# Computed density and Fermi velocity for a set of crystals of two elements

The density and Fermi velocity in this table belong to 8 crystals of two elements and result from calculations with r2SCAN+rVV10 in VASP.

| crystal | density (g/cm³) | mean Fermi velocity (×10⁵ m/s) |
|---|---|---|
| Zn3Pd (P-6m2) | 8.81 | 8.3 |
| LuAu (CsCl type) | 14.62 | 8.1 |
| WP2 (I4/mmm) | 10.00 | 7.4 |
| MoB2 (P6/mmm) | 7.46 | 6.7 |
| IrRu2 (CdI2 type) | 15.88 | 6.1 |
| PbTe (CsCl type) | 9.00 | 6.0 |
| CuRu2 (CdI2 type) | 11.23 | 4.2 |
| YCl (zinc blende) | 3.49 | 2.0 |

In this table the Fermi velocity does not follow the density in any clear way.